## Crystals of space group P-43m that contain selenium, calculated elastic constant C44, shear modulus and lattice parameter a

SevenNet calculations with SevenNet-0 give the elastic constant C44, shear modulus and lattice parameter a listed here for 7 crystals of space group P-43m that contain selenium. Unlike the other columns, mean atomic mass needs no calculation beyond the formula.

| crystal | C44 (GPa) | shear modulus (GPa) | mean atomic mass (u) | a (Å) |
|---|---|---|---|---|
| Zn3CdSe4 | 26.6 | 18 | 78.05 | 5.8580 |
| Hg4Se3S | 9.9 | 8 | 133.92 | 6.2060 |
| ZnCd3Se4 | 18.8 | 13 | 89.81 | 6.0943 |
| Na3LuCdSe4 | 11.8 | 10 | 74.69 | 6.4260 |
| Mg4Se3S | 25.6 | 18 | 45.77 | 5.9250 |
| BaNa3LuSe4 | 7.9 | 9 | 77.46 | 6.7807 |
| Zn4Se3S | 33.5 | 24 | 66.31 | 5.6678 |

The shear modulus is highest for Zn4Se3S, at 24 GPa, and lowest for Hg4Se3S, at 8 GPa. The elastic constant C44 and the shear modulus tend to rise together: a higher elastic constant C44 mostly comes with a higher shear modulus. The trend fails for Hg4Se3S against BaNa3LuSe4. Elastic constant C44: 9.9 GPa and 7.9 GPa. Shear modulus: 8 GPa and 9 GPa. So Hg4Se3S has the higher elastic constant C44, yet its shear modulus is lower. Among the 3 crystals that contain zinc, the mean shear modulus is 18 GPa. Among the others it is 11 GPa.